**Substitution energy and change in volume per atom in a set of point defects in crystals that contain sulfur**

The table below lists the substitution energy and change in volume per atom of 12 point defects in crystals that contain sulfur, all calculated with PBE+D3(BJ) in VASP.

| crystal | crystal structure | defect | substitution energy (eV) | change in volume (%) |
|---|---|---|---|---|
| Al4Se3S | P3m1 | Cd-doped, +3% biaxial strain in the (0001) plane, cell of 32 atoms | 1.27 | −1.0 |
| NbWSeS3 | P3m1 | Mo-doped, cell of 24 atoms | 0.36 | −1.1 |
| TiWTe2S2 | P-6m2 | Se-doped, cell of 24 atoms | −0.87 | −0.3 |
| Pt3SnSe2S6 | P3m1 | I-doped, cell of 36 atoms | 0.93 | 1.7 |
| MoS2 | P6_3/mmc | Br-doped, +0.75% biaxial strain in the (0001) plane, cell of 24 atoms | 1.51 | 0.8 |
| WS2 | P6_3/mmc | Cl-doped, cell of 24 atoms | 1.65 | −0.2 |
| VWS4 | P-6m2 | Cr-doped, cell of 24 atoms | 0.57 | −1.3 |
| HfSeS | P2/m | Zr-doped, −3% biaxial strain in the (100) plane, cell of 24 atoms | 0.10 | 0.0 |
| LiTi3S6 | P-3m1 | P-doped, cell of 30 atoms | 2.05 | −1.1 |
| Hf4Te3Se3S2 | P3m1 | Ta-doped, cell of 36 atoms | 1.76 | −1.3 |
| TaWS4 | P-6m2 | Br-doped, cell of 24 atoms | −0.10 | 1.4 |
| TiS2 | CdI2 type | Sb-doped, +1.5% biaxial strain in the (0001) plane, cell of 27 atoms | 1.95 | 0.6 |

We see no clear link between the substitution energy and the change in volume per atom among these crystals.

Each defect is neutral, and its energy is computed for atoms exchanged with the pure elements.